Here we look at 10 crystals of three elements. Their Poisson's ratio and longitudinal speed of sound were calculated with PET-MAD-S 1.6, using UPET, and are collected in the table. The mean atomic mass is not a result of the calculations. It follows directly from the chemical formula.

| crystal | structure | Poisson's ratio | longitudinal speed of sound (km/s) | mean atomic mass (u) |
|---|---|---|---|---|
| HfTiC2 | P4/nmm | 0.185 | 7.06 | 63 |
| Zr6CN5 | C2/m | 0.225 | 7.55 | 52 |
| AlGa2N3 | Immm | 0.236 | 8.71 | 35 |
| YAlN2 | R-3m | 0.261 | 7.91 | 36 |
| AlIn2P3 | I-4m2 | 0.280 | 5.37 | 58 |
| Al2InSb3 | P3m1 | 0.288 | 4.10 | 89 |
| Ga2TeS | R-3m | 0.330 | 3.90 | 75 |
| CdZnS2 | Pmc2_1 | 0.351 | 4.64 | 60 |
| AgBiF4 | Pmn2_1 | 0.363 | 3.32 | 65 |
| Hg4Te3S | P-4m2 | 0.374 | 2.73 | 152 |

In this set, no crystal has a longitudinal speed of sound above that of AlGa2N3 (8.71 km/s), and none has one below that of Hg4Te3S (2.73 km/s). On the whole, the mean atomic mass decreases as the longitudinal speed of sound increases. Not every pair follows this. Although Al2InSb3 has a higher longitudinal speed of sound than AgBiF4 (4.10 km/s against 3.32 km/s), its mean atomic mass is higher (89 u against 65 u). The 3 crystals that contain nitrogen have a mean longitudinal speed of sound of 8.06 km/s. The others have a mean of 4.45 km/s.